Crystals that contain chlorine: volume per atom, density and density of states near the Fermi level

The table below collects the volume per atom, density and density of states near the Fermi level of 8 crystals that contain chlorine, all of them calculated with PBE in the unnamed plane-wave code.

```
crystal      structure  volume per atom (Å³)  density (g/cm³)  DOS within 0.2 eV of the Fermi level (states/eV per atom)
Ca2CuI2Cl4      I4/mmm                  32.8              3.0                                                      0.218
Sr2CuI2Cl4      I4/mmm                  34.9              3.4                                                      0.358
FeNiCl4           Cmmm                  20.1              3.5                                                      0.776
Sc2Fe2N3Cl3      P-6m2                  15.9              3.6                                                      0.677
Ba2CuI2Cl4      I4/mmm                  35.0              3.9                                                      0.296
Sc2Co2N3Cl3      P-6m2                  15.3              3.9                                                      0.794
ScTaP2Cl2         R-3m                  19.0              5.2                                                      0.539
Ti2Pb2P3Cl3      P-6m2                  21.3              5.5                                                      0.389
```

The density of states near the Fermi level broadly moves against the volume per atom, so that crystals whose volume per atom is larger tend to have a density of states near the Fermi level that is lower. The tendency does not hold everywhere. Compared with Ca2CuI2Cl4, Sr2CuI2Cl4 has the larger volume per atom (34.9 Å³ against 32.8 Å³) but a density of states near the Fermi level that is higher, 0.358 states/eV per atom against 0.218 states/eV per atom. Moving down a group of the periodic table, with all else kept the same, the density of states near the Fermi level does not change in one direction: Ca2CuI2Cl4 0.218 states/eV per atom, Sr2CuI2Cl4 0.358 states/eV per atom, Ba2CuI2Cl4 0.296 states/eV per atom. The 3 crystals that contain iodine have a mean density of states near the Fermi level of 0.291 states/eV per atom, whereas the others average 0.635 states/eV per atom. Of the crystals listed, Sc2Co2N3Cl3 has the highest density of states near the Fermi level, 0.794 states/eV per atom, and Ca2CuI2Cl4 the lowest, at 0.218 states/eV per atom.